Below you'll find substitution energy and distance to the site's neighbours for 10 palladium-doped crystals. These are calculated values (PET-OMat-S, run in UPET).

| crystal | crystal structure | defect | substitution energy (eV) | mean distance to neighbours (Å) |
|---|---|---|---|---|
| LiTaO3 | R3c | Pd-doped, cell of 40 atoms | 5.19 | 2.3545 |
| YCo2Ge2 | I4/mmm | Pd-doped, cell of 25 atoms | -0.21 | 2.4618 |
| TaCo2 | cubic Laves | Pd-doped, cell of 24 atoms | 0.36 | 2.4627 |
| Cu2ZnSnSe4 | I-4 | Pd-doped, cell of 32 atoms | 1.27 | 2.4859 |
| NbPt4MoSi6 | Pm | Pd-doped, cell of 24 atoms | 0.34 | 2.4932 |
| NiAs2 | Pnnm | Pd-doped, cell of 24 atoms | -0.01 | 2.4969 |
| ZnTe | zinc blende | Pd-doped, cell of 32 atoms | 1.29 | 2.6515 |
| Ir | fcc | Pd-doped, cell of 27 atoms | 0.42 | 2.7618 |
| SrPt2 | cubic Laves | Pd-doped, cell of 24 atoms | 0.34 | 2.7985 |
| TiAu | P4/nmm | Pd-doped, cell of 32 atoms | -0.19 | 2.9904 |

Comparing the substitution energy with the distance to the site's neighbours across the table, there is no clear pattern. The distance to the site's neighbours ranges from 2.3545 Å for Pd-doped LiTaO3 up to 2.9904 Å for Pd-doped TiAu. The defects are neutral, and their energies refer to atoms exchanged with the pure elements.